**Table: maximum atomic spin moment and density of states at the Fermi level for crystals that contain gallium**

This page gives calculated maximum atomic spin moment and density of states at the Fermi level for 6 crystals that contain gallium. The calculations were done in the unnamed code at the r2SCAN level. We relaxed the structures with PBE first and then ran the calculations on them. The mean atomic mass in the table comes straight from the formula, not from the calculations.

| crystal | mean atomic mass (u) | max. spin moment of an atom (μB) | DOS at the Fermi level (states/eV per atom) |
|---|---|---|---|
| Mn6GaAuC2 (P4/mmm) | 62.0 | 3.013 | 0.432 |
| Al2Ga3Fe5 (C2/m) | 54.2 | 2.589 | 0.573 |
| Mn5Al2Ga3 (C2/m) | 53.8 | 2.910 | 0.473 |
| AlGaFe2 (P4/mmm) | 52.1 | 2.151 | 1.024 |
| Mn2AlGa (Pmmm) | 51.6 | 2.812 | 0.479 |
| Ti2GaCuO6 (P4/mmm) | 32.5 | 0.155 | 0.507 |

Of all crystals in the table, Mn6GaAuC2 has the largest maximum atomic spin moment (3.013 μB) and Ti2GaCuO6 the smallest maximum atomic spin moment (0.155 μB). On the whole, the maximum atomic spin moment and the density of states at the Fermi level move in opposite directions: a larger maximum atomic spin moment tends to come with a lower density of states at the Fermi level. The trend breaks for Al2Ga3Fe5 and Ti2GaCuO6. Al2Ga3Fe5 has a maximum atomic spin moment of 2.589 μB and Ti2GaCuO6 one of 0.155 μB, yet the density of states at the Fermi level is 0.573 states/eV per atom for Al2Ga3Fe5 and 0.507 states/eV per atom for Ti2GaCuO6, so higher for Al2Ga3Fe5.